## Computed formation energy, volume per atom, band gap and density: crystals that contain fluorine

This table holds calculated formation energy, volume per atom, band gap and density of 13 crystals that contain fluorine. Method: PBEsol, program: VASP.

| crystal | structure | formation energy (eV/atom) | volume per atom (Å³) | band gap (eV) | density (g/cm³) |
|---|---|---|---|---|---|
| Ti4HF7 | P-43m | −2.36 | 10.7 | 0.5 | 4.20 |
| LiF | CsCl type | −2.69 | 8.0 | 7.8 | 2.70 |
| NaAsF4 | Cmcm | −2.32 | 19.3 | 4.5 | 2.50 |
| YHF2 | P4/mmm | −2.82 | 19.8 | 3.9 | 2.69 |
| MgHF | P4/nmm | −1.77 | 9.5 | 1.2 | 2.58 |
| RbMg2TlF6 | P4/mmm | −3.06 | 13.4 | 4.7 | 5.61 |
| RbTlNiF4 | I4mm | −2.00 | 16.2 | 0.5 | 6.23 |
| Ba3Sc2O5F2 | I4/mmm | −3.47 | 15.6 | 4.0 | 5.50 |
| Rb3NaF4 | Pm-3m | −2.60 | 20.4 | 5.0 | 3.62 |
| Zr4HF3 | I-42m | −1.62 | 15.0 | 0.0 | 5.84 |
| ZrHfGa2P4F2 | Imm2 | −0.99 | 18.8 | 0.0 | 5.05 |
| Li2PtF6 | P4_2/mnm | −2.15 | 10.9 | 2.4 | 5.44 |
| InCoF4 | P-43m | −1.68 | 16.9 | 0.0 | 4.08 |

The formation energy and the band gap tend to move in opposite directions: a higher formation energy mostly comes with a smaller band gap. LiF does not fit this trend. Its formation energy is higher than that of Ba3Sc2O5F2 (−2.69 eV/atom against −3.47 eV/atom), yet its band gap is larger (7.8 eV against 4.0 eV).